### Density and Fermi velocity for crystals of two elements

The unnamed code was used with r2SCAN to calculate the density and Fermi velocity of the 9 crystals of two elements tabulated below.

| crystal | density (g/cm³) | mean Fermi velocity (×10⁵ m/s) |
|---|---|---|
| InCu (P4/nmm) | 8.272 | 11.690 |
| AlAg (Pmmn) | 6.859 | 9.941 |
| LiCu2 (CdI2 type) | 6.218 | 9.883 |
| NbRe (Cmme) | 14.268 | 5.283 |
| Hg2C (antifluorite) | 12.696 | 4.888 |
| Nb2W (CdI2 type) | 11.937 | 4.856 |
| Nb3Cu (Cmmm) | 8.624 | 4.359 |
| PtIr3 (P-6m2) | 22.024 | 4.309 |
| CoW (Pmma) | 15.732 | 4.202 |

Across the set, Fermi velocity ranges from 4.202 ×10⁵ m/s for CoW to 11.690 ×10⁵ m/s for InCu. In most cases, the entries with a higher Fermi velocity are those with a lower density.

The trend does not hold for NbRe and Nb3Cu. Although NbRe has the higher Fermi velocity of the two (5.283 ×10⁵ m/s versus 4.359 ×10⁵ m/s), its density of 14.268 g/cm³ is higher than that of Nb3Cu (8.624 g/cm³). Likewise, InCu has a higher Fermi velocity than LiCu2 (11.690 ×10⁵ m/s versus 9.883 ×10⁵ m/s), whilst its density is higher (8.272 g/cm³ versus 6.218 g/cm³). Although their Fermi velocity is almost identical, 4.359 ×10⁵ m/s for Nb3Cu and 4.309 ×10⁵ m/s for PtIr3, the two differ markedly in density: 8.624 g/cm³ against 22.024 g/cm³.